The following table lists 14 crystals that contain hydrogen together with their mean nearest-neighbour distance, maximum zone-centre phonon frequency without LO shift and minimum optical phonon frequency, values that were obtained from PET-OMAD-S calculations carried out in UPET 0.3.1. The mean atomic mass listed in the table is not a result of the calculations but follows directly from the chemical formula.

\begin{tabular}{lrrrrr}
\hline
crystal & structure & mean nearest-neighbour distance (Å) & max. phonon at Γ, no LO shift (cm⁻¹) & min. optical phonon at Γ (cm⁻¹) & mean atomic mass (u) \\
\hline
KLi3H8N4 & I-4 & 1.3356 & 3386 & 91.5 & 7.75 \\
ZnH4SeN2 & P2\_1 & 1.3395 & 3308 & 57.4 & 22.05 \\
NiH & P4\_2/mmc & 1.6404 & 1544 & 26.8 & 29.85 \\
NaLiPdH4 & I-4m2 & 1.8469 & 1866 & 153.6 & 20.05 \\
MgZrH6 & R-3m & 1.9552 & 1284 & 109.5 & 15.20 \\
ZrH & P4\_2/mmc & 2.0252 & 1348 & 145.2 & 46.12 \\
ZnPb2H6 & I4/mmm & 2.0411 & 1268 & -262.7 & 53.98 \\
SrGaGeH & P3m1 & 2.1128 & 1120 & 112.6 & 57.75 \\
ScH2Cl & P6/mmm & 2.1331 & 1346 & 26.3 & 20.61 \\
LuH2 & fluorite & 2.1523 & 1192 & 995.4 & 59.00 \\
YH2 & fluorite & 2.2306 & 1081 & 939.8 & 30.31 \\
CsCaH3 & cubic perovskite & 2.4575 & 1055 & 112.4 & 35.20 \\
Sr5Ge3H & I4/mcm & 2.6820 & 793 & 29.1 & 73.00 \\
Pb5As3H & P6\_3/mcm & 2.9100 & 238 & -197.1 & 140.20 \\
\hline
\end{tabular}

The largest mean nearest-neighbour distance in the table is found for Pb5As3H, namely 2.9100 Å, and the smallest for KLi3H8N4, namely 1.3356 Å. The mean nearest-neighbour distance and the maximum zone-centre phonon frequency without LO shift tend to run in opposite directions here: a larger mean nearest-neighbour distance usually goes together with a lower maximum zone-centre phonon frequency without LO shift. ScH2Cl runs against this tendency: its mean nearest-neighbour distance of 2.1331 Å is larger than that of ZnPb2H6 (2.0411 Å), yet its maximum zone-centre phonon frequency without LO shift, 1346 cm⁻¹, is higher than the 1268 cm⁻¹ found for ZnPb2H6. Imaginary phonon frequencies appear in the table as negative numbers. Their occurrence signals that the structure in this particular form is not stable.